## Table of band gaps for crystals that contain magnesium

This entry gives band gaps for 11 crystals that contain magnesium. The values come from EV93 calculations in VASP. Geometries were not relaxed here. They were taken from a relaxation with r2SCAN. The column for mean atomic mass is not computed. It is taken from the chemical formula.

```
crystal      structure  band gap (eV)  mean atomic mass (u)
MgSnPbS3          P3m1          0.513                    74
MgCdSnS3          P3m1          0.915                    59
MgCd4Te3Se2        R3m          0.921                   101
MgHgTe2          I-42d          1.246                   120
MgSiAs2          I-42d          1.617                    51
MgIn2Se4         I-42m          1.691                    81
MgSe         rock salt          2.115                    52
Mg2GaIn3O8        R-3m          2.571                    42
MgGa2O4            R3m          3.028                    33
La2MgSiO6          R-3          4.151                    43
MgO2              Pa-3          4.308                    19
```

MgO2 has the largest band gap in the table, 4.308 eV. MgSnPbS3 has the smallest band gap, 0.513 eV. Band gap and mean atomic mass tend to move in opposite directions. Where the band gap is larger, the mean atomic mass is mostly lower. Compare MgHgTe2 with MgSnPbS3. MgHgTe2 has the larger band gap (1.246 eV against 0.513 eV), but its mean atomic mass is higher (120 u against 74 u).

Makeability is not shown here. Some entries are crystals that exist only on paper.